I calculated the band gap and electron affinity of 8 films with (110) faces with r2SCAN+D3(BJ)-ATM, using the unnamed plane-wave code, and the values are collected in the table below.

| crystal | crystal structure | film | band gap (eV) | electron affinity (eV) |
|---|---|---|---|---|
| Sr2ZnAsP(110) | Cmc2_1 | 16.3 Å | 1.050 | 1.7 |
| ScAlN2(110) | P4/mmm | 10.7 Å | 1.732 | 2.0 |
| ThSiO4(110) | I4_1/amd | 12.6 Å | 4.795 | 2.5 |
| Sc4InN5(110) | I4/mmm | 6.8 Å | 1.369 | 2.6 |
| HfSiO4(110) | I4_1/amd | 9.3 Å | 5.080 | 3.1 |
| ScInN2(110) | P4/mmm | 4.6 Å | 0.284 | 3.5 |
| CuBSe2(110) | I-42d | 9.3 Å | 1.343 | 3.9 |
| Cs2PtBr6(110) | Fm-3m | 11.3 Å | 1.531 | 5.1 |

Of all the crystals here, Cs2PtBr6(110) has the largest electron affinity, 5.1 eV, and Sr2ZnAsP(110) the smallest electron affinity, 1.7 eV. Band gap and electron affinity don't seem to be connected here in any obvious way.